Listed: electron affinity, ionisation energy and minimum direct gap of 6 films with (11-20) faces, computed with PBEsol+D3 in SIESTA. Structures were relaxed beforehand with r2SCAN, not with the method used here.

| crystal | crystal structure | film | electron affinity (eV) | ionisation energy (eV) | minimum direct gap (eV) |
|---|---|---|---|---|---|
| KBrO3(11-20) | R3m | 14.8 Å | 2.49 | 6.38 | 3.9 |
| Zn3Hg2SeS4(11-20) | R3m | 7.9 Å | 4.23 | 5.90 | 1.7 |
| Mg2Cd3Te5(11-20) | R3m | 9.2 Å | 3.62 | 5.55 | 1.9 |
| MgCdAsCl(11-20) | P3m1 | 4.4 Å | 3.97 | 5.35 | 1.6 |
| In2AsP(11-20) | R3m | 8.5 Å | 3.89 | 5.04 | 1.2 |
| GaInAs2(11-20) | R3m | 6.2 Å | 4.55 | 4.97 | 0.7 |

The largest electron affinity is found for GaInAs2(11-20) (4.55 eV), the smallest for KBrO3(11-20) (2.49 eV). A tendency is seen: as the electron affinity rises, the minimum direct gap mostly falls.

The trend is not followed by Zn3Hg2SeS4(11-20) and In2AsP(11-20). The electron affinity of Zn3Hg2SeS4(11-20) is larger (4.23 eV, against 3.89 eV for In2AsP(11-20)), while the minimum direct gap of Zn3Hg2SeS4(11-20), at 1.7 eV, is larger than the 1.2 eV of In2AsP(11-20). The 3 crystals that contain arsenic have a mean electron affinity of 4.14 eV, the others a mean of 3.45 eV.